## Calculated mean nearest-neighbour distance and formation energy for crystals that contain tin

The table lists 20 crystals that contain tin with their mean nearest-neighbour distance and formation energy. We calculated these values with SevenNet-0, using SevenNet 0.13.0.

```json
[
  {"crystal": "SnPbO3", "structure": "cubic perovskite", "mean nearest-neighbour distance (Å)": 2.234, "formation energy (eV/atom)": -1.397},
  {"crystal": "SnSb2O6", "structure": "R3", "mean nearest-neighbour distance (Å)": 2.050, "formation energy (eV/atom)": -1.300},
  {"crystal": "RbKSn2O3", "structure": "R-3m", "mean nearest-neighbour distance (Å)": 2.363, "formation energy (eV/atom)": -1.472},
  {"crystal": "GeSnO4", "structure": "P2_1/m", "mean nearest-neighbour distance (Å)": 1.946, "formation energy (eV/atom)": -1.583},
  {"crystal": "CaTa2SnO7", "structure": "Imma", "mean nearest-neighbour distance (Å)": 2.078, "formation energy (eV/atom)": -2.670},
  {"crystal": "BaAl2SnO6", "structure": "I-42m", "mean nearest-neighbour distance (Å)": 2.044, "formation energy (eV/atom)": -2.353},
  {"crystal": "LaNbSn2O6", "structure": "P4/mmm", "mean nearest-neighbour distance (Å)": 2.253, "formation energy (eV/atom)": -1.816},
  {"crystal": "Cu3Sn", "structure": "P6_3/mmc", "mean nearest-neighbour distance (Å)": 2.641, "formation energy (eV/atom)": -0.008},
  {"crystal": "HfSn3F10", "structure": "Pmmm", "mean nearest-neighbour distance (Å)": 2.321, "formation energy (eV/atom)": -2.663},
  {"crystal": "Ba2TaSnO6", "structure": "Fm-3m", "mean nearest-neighbour distance (Å)": 2.238, "formation energy (eV/atom)": -2.598},
  {"crystal": "ScMn6Sn6", "structure": "P6/mmm", "mean nearest-neighbour distance (Å)": 2.744, "formation energy (eV/atom)": -0.152},
  {"crystal": "Si2GeSn3Se12", "structure": "P1", "mean nearest-neighbour distance (Å)": 2.401, "formation energy (eV/atom)": -0.303},
  {"crystal": "Ge2SnO6", "structure": "C222", "mean nearest-neighbour distance (Å)": 1.769, "formation energy (eV/atom)": -1.511},
  {"crystal": "Mg2SiGeSn2O10", "structure": "Cm", "mean nearest-neighbour distance (Å)": 1.915, "formation energy (eV/atom)": -2.039},
  {"crystal": "Co3Pt4Sn4", "structure": "P3m1", "mean nearest-neighbour distance (Å)": 2.622, "formation energy (eV/atom)": -0.203},
  {"crystal": "MnAu2Sn", "structure": "Heusler", "mean nearest-neighbour distance (Å)": 2.915, "formation energy (eV/atom)": -0.017},
  {"crystal": "Hf2Sn2SeS7", "structure": "Cm", "mean nearest-neighbour distance (Å)": 2.574, "formation energy (eV/atom)": -0.960},
  {"crystal": "LaTiRuSnO6", "structure": "F-43m", "mean nearest-neighbour distance (Å)": 2.130, "formation energy (eV/atom)": -2.144},
  {"crystal": "Zr2Sn2Te3SeS4", "structure": "Cm", "mean nearest-neighbour distance (Å)": 2.683, "formation energy (eV/atom)": -0.809},
  {"crystal": "TiSi2SnO8", "structure": "Immm", "mean nearest-neighbour distance (Å)": 1.841, "formation energy (eV/atom)": -2.411}
]
```

In most cases, the crystals with a higher formation energy also have a larger mean nearest-neighbour distance. Ge2SnO6 and HfSn3F10 form an exception. Ge2SnO6 leads in formation energy, with -1.511 eV/atom against -2.663 eV/atom. Its mean nearest-neighbour distance is smaller nonetheless, with 1.769 Å against 2.321 Å. Among these crystals, the mean nearest-neighbour distance is largest for MnAu2Sn (2.915 Å). It is smallest for Ge2SnO6 (1.769 Å).